## Films that contain chlorine: band gap, ionisation energy and electron affinity

The table lists the band gap, ionisation energy and electron affinity of 10 films that contain chlorine, calculated with HSE06@PBE in GPAW. Before these calculations, the structures had been relaxed with LDA.

\begin{tabular}{lrrrrr}
\hline
crystal & crystal structure & film & band gap (eV) & ionisation energy (eV) & electron affinity (eV) \\
\hline
Ba2PCl(11-20) & R-3m & 4.6 Å & 1.88 & 3.33 & 1.5 \\
CsCl(110) & CsCl type & 8.4 Å & 5.63 & 6.41 & 0.8 \\
Cs2TeCl6(111) & Fm-3m & 5.8 Å & 3.38 & 6.42 & 3.0 \\
CsICl2(11-20) & R-3m & 6.0 Å & 3.43 & 6.74 & 3.3 \\
Na2BrCl(11-20) & R-3m & 15.9 Å & 5.28 & 6.92 & 1.6 \\
PbClF(100) & P4/nmm & 8.0 Å & 4.80 & 7.31 & 2.5 \\
YClO(101) & P4/nmm & 6.6 Å & 5.93 & 7.55 & 1.6 \\
Li2LuCl5(100) & I4/m & 4.0 Å & 3.60 & 7.72 & 4.1 \\
Zn3Hg3Cl2F10(100) & – & 10 Å, Cl at the surface & 2.00 & 7.93 & 5.9 \\
KAuCl4(100) & I4/mcm & 10.6 Å & 2.92 & 7.97 & 5.0 \\
\hline
\end{tabular}

The calculated ionisation energy was highest for KAuCl4(100) (7.97 eV) and lowest for Ba2PCl(11-20) (3.33 eV). As a tendency, the ionisation energy was higher for crystals with a larger electron affinity. CsICl2(11-20) and YClO(101) did not follow this tendency. CsICl2(11-20) had the larger electron affinity of the two (3.3 eV against 1.6 eV), but its ionisation energy of 6.74 eV was lower than the 7.55 eV of YClO(101).